Maximum atomic spin moment and maximum gap near the Fermi level for a set of point defects in crystals that contain oxygen

I calculated the maximum atomic spin moment and maximum gap near the Fermi level of 11 point defects in crystals that contain oxygen with r2SCAN in the unnamed plane-wave code, and the results are in the table below. The structures used here come from an earlier relaxation with PBE, not with the method used for these values.

\begin{tabular}{lrrrr}
\hline
crystal & crystal structure & defect & max. spin moment of an atom (μB) & max. gap near the Fermi level (eV) \\
\hline
Mg4ZnO5 & I4/m & Li-doped, cell of 40 atoms & 0.143 & 4.22 \\
Al2GaInO6 & Cm & Al vacancy (6-fold site), cell of 29 atoms & 0.634 & 2.46 \\
AlGaIn2O6 & P-6m2 & In vacancy, cell of 39 atoms & 0.368 & 1.98 \\
TaAlN2O & Cc & Al vacancy, cell of 39 atoms & 0.607 & 2.22 \\
MnO & R-3m & Mn vacancy, +4.5\% biaxial strain in the (0001) plane, cell of 31 atoms & 4.125 & 0.58 \\
Mg4Zn3O7 & C2/m & N-doped, cell of 42 atoms & 0.388 & 2.29 \\
YTaO4 & P2\_1 & Y interstitial, cell of 25 atoms & 0.204 & 2.27 \\
NaLiNbSbO6 & R3 & Mo-doped, cell of 40 atoms & 0.401 & 2.17 \\
TiVP4O14 & P1 & O interstitial, cell of 41 atoms & 0.812 & 1.20 \\
Nb2O5 & Pbam & N-doped, cell of 28 atoms & 0.563 & 1.38 \\
Al3GaO6 & Cm & Ge-doped, cell of 40 atoms & 0.210 & 2.82 \\
\hline
\end{tabular}

The maximum gap near the Fermi level ranges from 0.58 eV for the Mn vacancy in MnO to 4.22 eV for Li-doped Mg4ZnO5. As a rule, a larger maximum atomic spin moment goes with a smaller maximum gap near the Fermi level in this table, with some exceptions. This does not hold for the Al vacancy in Al2GaInO6 and the In vacancy in AlGaIn2O6. Although the Al vacancy in Al2GaInO6 has a larger maximum atomic spin moment, 0.634 μB against 0.368 μB, its maximum gap near the Fermi level of 2.46 eV is larger than the 1.98 eV of the In vacancy in AlGaIn2O6.